**Computed mean nearest-neighbour distance and density of selected crystals of two elements**

For 7 crystals of two elements, the mean nearest-neighbour distance and density were calculated with VASP at the rSCAN level. The results are given in the table.

```
crystal    structure  mean nearest-neighbour distance (Å)  density (g/cm³)
Si3N4          I-43d                                 1.74            3.500
BN       zinc blende                                 1.56            3.519
NiP2            Pa-3                                 2.20            4.997
TaAl3         I4/mmm                                 2.71            6.960
InN        rock salt                                 2.32            8.534
Ni3Sn           Pmmn                                 2.53            9.785
Ta2As3          C2/m                                 2.57           10.146
```

A higher density is, in most cases, accompanied by a larger mean nearest-neighbour distance. A departure from this tendency is seen for Ni3Sn and TaAl3. Although the density of Ni3Sn (9.785 g/cm³) is higher than that of TaAl3 (6.960 g/cm³), its mean nearest-neighbour distance is smaller, at 2.53 Å against 2.71 Å.